### Mean nearest-neighbour distance and surface energy of films with (010) faces that contain nitrogen: calculated values

Calculated values of the mean nearest-neighbour distance and surface energy are reported here for 17 films with (010) faces that contain nitrogen. All calculations were carried out in UPET at the PET-OMat-S level.

```
crystal          crystal structure   film  mean nearest-neighbour distance (Å)  surface energy (J/m²)
Si2GeN4(010)                P2_1/m  5.9 Å                                 1.70                    2.3
SiGeSnN4(010)               P2_1/m  7.9 Å                                 1.79                    1.7
MgSiN2(010)                 Pna2_1  9.7 Å                                 1.80                    2.0
AlGaInN3(010)                   Cm  4.9 Å                                 1.90                    1.7
GaIn3N4(010)                    Cm  3.4 Å                                 1.97                    1.0
TaNbN2(010)                 Pmc2_1  5.7 Å                                 2.01                    1.6
Ti3MoN2(010)                  Imm2  6.3 Å                                 2.01                    1.8
Nb5VN3(010)                     Cm  9.1 Å                                 2.06                    2.4
HfTi4N5(010)                  Immm  4.3 Å                                 2.09                    1.2
TaNb2N3(010)                  Amm2  4.4 Å                                 2.11                    2.6
Hf4CN3(010)                   C2/m  6.5 Å                                 2.12                    2.6
Nb2CN(010)                    C2/m  4.7 Å                                 2.17                    2.4
YSc2AlInN5(010)               Imm2  4.6 Å                                 2.17                    0.8
Zr3TiN2(010)                  Amm2  7.7 Å                                 2.17                    1.9
Sc3InN4(010)                  C2/m  4.9 Å                                 2.18                    2.5
Y2Sc3N5(010)                  Immm  7.0 Å                                 2.27                    1.0
Sr4In2PN(010)                 Amm2  7.9 Å                                 2.71                    0.5
```

The largest mean nearest-neighbour distance in the table is found for Sr4In2PN(010) (2.71 Å), the smallest for Si2GeN4(010) (1.70 Å). In this set, the mean nearest-neighbour distance and the surface energy appear to be unrelated. Although Nb5VN3(010) and HfTi4N5(010) have almost equal mean nearest-neighbour distances (2.06 Å and 2.09 Å), their surface energies are clearly different, at 2.4 J/m² and 1.2 J/m².